## Density and volume per atom in crystals of two elements

Below are density and volume per atom for 16 crystals of two elements. The values come from r2SCAN calculations run in VASP. The formula alone gives the mean atomic mass. It is not an output of the calculations.

```
crystal             mean atomic mass (u)  density (g/cm³)  volume per atom (Å³)
TaO (P4/mmm)                          98             14.6                  11.2
PbO2 (rutile)                         80              9.3                  14.2
LaTl (CsCl type)                     172              9.1                  31.5
GaTl (rock salt)                     137              8.9                  25.4
CoSn3 (Cu3Au type)                   104              7.6                  22.7
InSb (I-4m2)                         118              7.1                  27.6
BiTe (P6_3/mmc)                      168              6.7                  41.7
ZnSe2 (Pa-3)                          74              5.9                  20.9
InO2 (P6_3/mmc)                       49              5.8                  13.9
CuI (P6_3/mmc)                        95              5.3                  30.1
FeS2 (Pa-3)                           40              5.1                  13.1
SiSn2 (P-3m1)                         89              4.9                  29.9
ZnS (R3m)                             49              4.1                  19.6
BeTe (Cmmm)                           68              4.1                  27.6
CsH (rock salt)                       67              3.4                  32.6
YP (zinc blende)                      60              3.2                  31.1
```

As a rule, where the density is higher, the mean atomic mass is higher too. The tendency does not always hold. For PbO2, the density is higher than for BiTe (9.3 g/cm³ against 6.7 g/cm³), and still its mean atomic mass is lower (80 u against 168 u). Why is BiTe less dense than PbO2 when its atoms are heavier? Its volume per atom is 41.7 Å³, against 14.2 Å³. Density is mean atomic mass divided by volume per atom, so the extra room accounts for it.